Listed: transverse speed of sound, mean nearest-neighbour distance and elastic constant C44 of 9 crystals that contain lead, computed with r2SCAN in VASP 6.6.1. It is not shown by calculations of this kind that all these crystals can be made. Some have only been described on paper.

```
crystal      structure  transverse speed of sound (km/s)  mean nearest-neighbour distance (Å)  C44 (GPa)
SrGe2PbO6        Fm-3m                               4.0                               2.0724     159.04
MgAl4PbO8        F-43m                               3.0                               1.9660      50.38
MgSnPbSe3         P3m1                               2.2                               2.9066      38.76
Ba3PbO           Pm-3m                               2.1                               2.9925      28.66
CdPb2Se3         P-3m1                               1.7                               2.9749      28.36
MgHgPb2As4         I-4                               1.8                               2.6512      28.28
ThPb3       Cu3Au type                               1.3                               3.4625      27.95
TiPbBi2O6           R3                               1.2                               2.0989      20.35
SnPbO3             R-3                               1.8                               2.1116      14.22
```

- At 4.0 km/s, the transverse speed of sound of SrGe2PbO6 is the highest in the table. The lowest is that of TiPbBi2O6, at 1.2 km/s.
- A tendency is seen: as the transverse speed of sound rises, the elastic constant C44 mostly rises with it.
- Compare SnPbO3 (transverse speed of sound 1.8 km/s, elastic constant C44 14.22 GPa) with ThPb3 (transverse speed of sound 1.3 km/s, elastic constant C44 27.95 GPa). SnPbO3 has the higher transverse speed of sound, yet the lower elastic constant C44.